# Densities of states near the Fermi level of crystals that contain tin

Listed here are 9 crystals that contain tin together with their densities of states near the Fermi level, which were obtained from r2SCAN calculations in the unnamed plane-wave code. Prior to computing the properties, each structure was relaxed with PBEsol. Unlike the other columns, the mean atomic mass comes from the formula alone, not from the calculations.

```
crystal,mean atomic mass (u),DOS within 0.2 eV of the Fermi level (states/eV per atom)
CuPd5Sn2 (Pmm2),104.1,0.4
Co3W3Si2GeSn (Pm),97.6,0.6
ZrTiSn2 (Pmn2_1),94.1,0.3
SiGe2Sn (R3m),73.0,0.0
CuAg2Sn (P2_1/m),99.5,0.2
Ni3Sn2Bi2 (C2/m),118.8,0.4
CoCuSn2 (P-3m1),90.0,0.6
GeSnPb2C2 (Imm2),105.0,0.1
SnPbSeO2 (I4mm),87.4,0.4
```

Despite nearly equal mean atomic mass (104.1 u for CuPd5Sn2, 105.0 u for GeSnPb2C2), these two crystals differ clearly in density of states near the Fermi level (0.4 states/eV per atom and 0.1 states/eV per atom). For these entries, knowing the mean atomic mass does not allow the density of states near the Fermi level to be judged in any clear way.